Using CP2K with PBE, we calculated the effective hole mass and minimum direct gap of 8 crystals that contain zirconium. The table summarizes the values. The mean atomic mass column follows from the chemical formula and does not depend on the calculations.

```
crystal             hole mass (mₑ)  mean atomic mass (u)  minimum direct gap (eV)
Zr2SnPbO6 (Pmm2)              0.58                  60.4                     1.93
ZrSi5N8 (R-3m)                0.63                  24.6                     1.53
ZrSO (P2_13)                  0.65                  46.4                     3.08
ZrTiO4 (R-3m)                 0.65                  33.8                     1.81
KScZr2O6 (Amm2)               1.83                  36.2                     3.62
SrZr2PbO6 (Amm2)              1.84                  57.3                     3.68
ZrO2 (Pca2_1)                 1.87                  41.1                     3.97
Sc2ZrPbO6 (Pmn2_1)            1.96                  48.4                     2.98
```

The effective hole mass and the minimum direct gap mostly move in the same direction. A crystal with a larger effective hole mass usually also has a larger minimum direct gap. Compare Sc2ZrPbO6 and KScZr2O6: the effective hole mass is larger for Sc2ZrPbO6 (1.96 mₑ as opposed to 1.83 mₑ), yet the minimum direct gap of Sc2ZrPbO6 is smaller, at 2.98 eV against 3.62 eV. At the upper end of the effective hole mass values is Sc2ZrPbO6, with 1.96 mₑ. At the lower end is Zr2SnPbO6, with 0.58 mₑ.